Table of mean nearest-neighbour distance and surface energy for films with (11-20) faces that contain nitrogen

Each row of the table is one of 20 films with (11-20) faces that contain nitrogen. The columns give the mean nearest-neighbour distance and surface energy. All entries were obtained with PET-OMat-S in UPET.

| crystal | crystal structure | film | mean nearest-neighbour distance (Å) | surface energy (J/m²) |
|---|---|---|---|---|
| In2AsN(11-20) | P3m1 | 5.8 Å | 2.264 | 0.4 |
| ZrHfN2(11-20) | P-6m2 | 6.3 Å | 2.130 | 1.9 |
| HfVN2(11-20) | P-6m2 | 7.1 Å | 2.009 | 1.4 |
| ZrMoN2(11-20) | P-6m2 | 7.5 Å | 2.120 | 1.1 |
| GaInAsN(11-20) | P3m1 | 3.8 Å | 2.048 | 0.4 |
| NbVCN(11-20) | P3m1 | 5.8 Å | 1.996 | 2.5 |
| ZnSiN2(11-20) | P3m1 | 6.1 Å | 1.763 | 1.0 |
| AlGaAsN(11-20) | P3m1 | 7.0 Å | 2.027 | 0.0 |
| Al2InN3(11-20) | P3m1 | 4.9 Å | 1.881 | 1.7 |
| ZrTi2CN2(11-20) | P3m1 | 6.2 Å | 2.015 | 2.6 |
| Al2Ga3P4N(11-20) | R3m | 7.5 Å | 2.207 | 0.6 |
| MgZrN2(11-20) | R-3m | 9.7 Å | 2.109 | 2.3 |
| TiAlN2(11-20) | P3m1 | 7.9 Å | 1.880 | 1.6 |
| AlBSbN(11-20) | R3m | 10.2 Å | 1.805 | 0.3 |
| TiN(11-20) | WC type | 10.1 Å | 2.063 | 2.1 |
| WMoN2(11-20) | P3m1 | 5.8 Å | 1.969 | 1.3 |
| BN(11-20) | wurtzite | 11.5 Å | 1.522 | 2.3 |
| Hf2CrCN2(11-20) | P3m1 | 9.5 Å | 2.060 | 2.5 |
| CdGeN2(11-20) | P3m1 | 4.9 Å | 1.916 | 0.7 |
| In2SbN(11-20) | R3m | 7.8 Å | 2.349 | 0.2 |

The highest surface energy in the table belongs to ZrTi2CN2(11-20), with 2.6 J/m². The lowest belongs to AlGaAsN(11-20), with 0.0 J/m². The mean nearest-neighbour distances and the surface energies of these crystals appear unrelated. The mean nearest-neighbour distance is almost equal for GaInAsN(11-20) and ZrTi2CN2(11-20), at 2.048 Å and 2.015 Å. The surface energy is not. It is 0.4 J/m² for GaInAsN(11-20) and 2.6 J/m² for ZrTi2CN2(11-20).